### Extinction coefficient at 589 nm, Poisson's ratio, refractive index at 193 nm and refractive index at 589 nm of crystals that contain oxygen

This table covers 6 crystals that contain oxygen. The columns give extinction coefficient at 589 nm, Poisson's ratio, refractive index at 193 nm and refractive index at 589 nm, calculated with PBEsol in VASP 6.6.1.

\begin{tabular}{lrrrrr}
\hline
crystal & structure & extinction coefficient at 589 nm & Poisson's ratio & refractive index at 193 nm & refractive index at 589 nm \\
\hline
Ta2O5 & C2/m & 0.00 & 0.3371 & 1.924 & 2.126 \\
Rb2KNb3O9 & P3m1 & 0.00 & 0.3484 & 1.577 & 2.605 \\
Ba2HfTiO6 & Fm-3m & 0.00 & 0.2424 & 2.826 & 2.557 \\
BaW2O6 & P-31m & 0.02 & 0.3908 & 1.924 & 1.746 \\
SrTiO3 & cubic perovskite & 0.02 & 0.2380 & 1.924 & 2.911 \\
Ba2ZrTiO6 & P4/mmm & 0.04 & 0.2423 & 2.199 & 2.658 \\
\hline
\end{tabular}

The Poisson's ratio is highest for BaW2O6 (0.3908) and lowest for SrTiO3 (0.2380). A higher refractive index at 589 nm mostly goes with a lower Poisson's ratio. Rb2KNb3O9 does not follow this. Its refractive index at 589 nm is higher than that of Ta2O5, 2.605 against 2.126. Yet its Poisson's ratio is higher: 0.3484 against 0.3371. 3 crystals contain titanium. Their mean Poisson's ratio is 0.2409. For the others it is 0.3588. The calculations say nothing about whether each crystal can be made. Some of them exist only on paper.